## Computed formation energy and mean nearest-neighbour distance of selected crystals that contain phosphorus

The table lists the formation energy and mean nearest-neighbour distance of 14 crystals that contain phosphorus, as calculated at the r2SCAN level with the unnamed plane-wave code.

```
crystal       structure  formation energy (eV/atom)  mean nearest-neighbour distance (Å)
TaPO5            P4/nmm                      −2.791                               1.6085
ThYP4            Pmn2_1                      −1.116                               2.7224
Ca6Ag6SbAsP4        P-6                      −0.851                               2.7931
Mg3P2              Ia-3                      −0.823                               2.5359
Al5As2PN2           R3m                      −0.630                               2.1240
AlGaPN             Pmm2                      −0.605                               2.0662
AlGa3SbAsP2          Cm                      −0.418                               2.4167
AlGa3Sb2P2           Cm                      −0.322                               2.4491
In4P3N              R3m                      −0.170                               2.4077
AlSb2AsP2          P3m1                      −0.069                               2.5054
In8PN7               Cm                      −0.054                               2.1841
Au3PS4            I-42m                       0.005                               2.2454
SiGe5P8              Cc                       0.117                               2.2937
BP            rock salt                       0.721                               2.1601
```

Among the crystals listed, the formation energy is highest for BP, at 0.721 eV/atom, and lowest for TaPO5, at −2.791 eV/atom. The mean nearest-neighbour distance and the formation energy appear to be unrelated within this set.